Below are 16 films with (100) faces. Their work function and density of states near the Fermi level come from LDA calculations carried out in VASP 6.6.1. All structures were taken after a relaxation with PBE.

<table>
<tr><th>crystal</th><th>crystal structure</th><th>film</th><th>work function (eV)</th><th>DOS within 0.2 eV of the Fermi level (states/eV per atom)</th></tr>
<tr><td>Si5Ge3C2(100)</td><td>I-4m2</td><td>7.1 Å</td><td>4.8</td><td>0.22</td></tr>
<tr><td>Ag3Pd(100)</td><td>I4/mmm</td><td>10.3 Å</td><td>4.9</td><td>0.29</td></tr>
<tr><td>W4BO(100)</td><td>I-4m2</td><td>6.5 Å</td><td>4.8</td><td>0.46</td></tr>
<tr><td>AlSb(100)</td><td>I-4m2</td><td>8.2 Å</td><td>4.6</td><td>0.48</td></tr>
<tr><td>Ta3B2(100)</td><td>P4/mbm</td><td>12.4 Å</td><td>4.4</td><td>0.51</td></tr>
<tr><td>TiAl4Cu(100)</td><td>P4/nmm</td><td>8.1 Å</td><td>3.9</td><td>0.53</td></tr>
<tr><td>PdSe2(100)</td><td>Pbca</td><td>15.8 Å</td><td>5.2</td><td>0.58</td></tr>
<tr><td>TiSi(100)</td><td>Pnma</td><td>9.8 Å</td><td>3.3</td><td>0.60</td></tr>
<tr><td>BaNiCuAs2(100)</td><td>I-4m2</td><td>4.2 Å</td><td>4.7</td><td>0.60</td></tr>
<tr><td>MoSiGe(100)</td><td>I4mm</td><td>8.2 Å</td><td>5.0</td><td>0.66</td></tr>
<tr><td>Mn2SiGe(100)</td><td>P2_1</td><td>9.2 Å</td><td>4.6</td><td>0.73</td></tr>
<tr><td>NiSi(100)</td><td>Pnma</td><td>5.2 Å</td><td>5.1</td><td>0.73</td></tr>
<tr><td>IrO2(100)</td><td>P4_2/mnm</td><td>11.4 Å</td><td>6.5</td><td>0.82</td></tr>
<tr><td>LiSc2Ga2(100)</td><td>P4/mbm</td><td>13.7 Å</td><td>3.7</td><td>1.02</td></tr>
<tr><td>TiAl4(100)</td><td>C2/m</td><td>3.6 Å</td><td>4.6</td><td>1.10</td></tr>
<tr><td>Rh5Ir(100)</td><td>–</td><td>13 Å, Rh at the surface</td><td>5.5</td><td>1.42</td></tr>
</table>

The density of states near the Fermi level and the work function vary here without a clear connection.